Crystals that contain calcium: calculated band gap, volume per atom and density

Calculations with Quantum ESPRESSO at the PBEsol level supply the band gap, volume per atom and density of the 10 crystals that contain calcium assembled in the table. Mean atomic masses are included for reference and follow from the formulas rather than from any calculation.

```
crystal	structure	mean atomic mass (u)	band gap (eV)	volume per atom (Å³)	density (g/cm³)
CaC2	C2/m	21.4	2.03	15.613	2.27
CaSi2	I4/mmm	32.1	0.00	22.117	2.41
CaTiCl5	C2/c	37.9	0.00	25.710	2.45
CaSnO3	I4/mcm	41.4	2.33	12.539	5.48
Ca2TiPbO6	I4/m	43.1	1.59	12.430	5.76
SrCaZrPtO6	Pmmm	51.0	0.00	12.999	6.52
Ca2LaTaN4	I-4m2	57.0	0.00	14.042	6.74
Ca2AlCd2As	P-6	67.8	0.00	23.044	4.89
Ca6Ag6As5P	P-6	71.8	0.00	20.378	5.85
CaPd2As2	I4/mmm	80.6	0.00	18.622	7.18
```

The density spans the range from 2.27 g/cm³ for CaC2 to 7.18 g/cm³ for CaPd2As2. On the whole, the density and the mean atomic mass rise together: where the density is higher, the mean atomic mass is usually higher too. A counterexample is provided by Ca2TiPbO6, whose density is higher than that of Ca2AlCd2As (5.76 g/cm³ against 4.89 g/cm³) while its mean atomic mass is lower (43.1 u against 67.8 u). Since density is the mean atomic mass divided by the volume per atom, the lower density of Ca2AlCd2As relative to Ca2TiPbO6 despite its heavier atoms is accounted for by their larger volume per atom, 23.044 Å³ against 12.430 Å³. Although the densities of Ca2TiPbO6 (5.76 g/cm³) and Ca6Ag6As5P (5.85 g/cm³) are almost equal, their mean atomic masses differ markedly, at 43.1 u and 71.8 u.